# Results for crystals of space group P4/mmm: density of states near the Fermi level and lattice parameter a

For 6 crystals of space group P4/mmm, the density of states near the Fermi level and lattice parameter a were calculated with HISS+SOC using the unnamed code. The results are collected in the following table. The mean atomic mass listed in the table is not a result of the calculations but follows directly from the chemical formula.

```
crystal	mean atomic mass (u)	DOS within 0.2 eV of the Fermi level (states/eV per atom)	a (Å)
NbV3	61	1.317	4.3070
V3Mo	62	0.875	4.3099
V3W	84	0.845	4.3268
VMo7	90	0.478	4.4012
TiMo7	90	0.356	4.4235
TaMo7	107	0.427	4.4548
```

A larger lattice parameter a mostly goes together with a higher mean atomic mass in this table.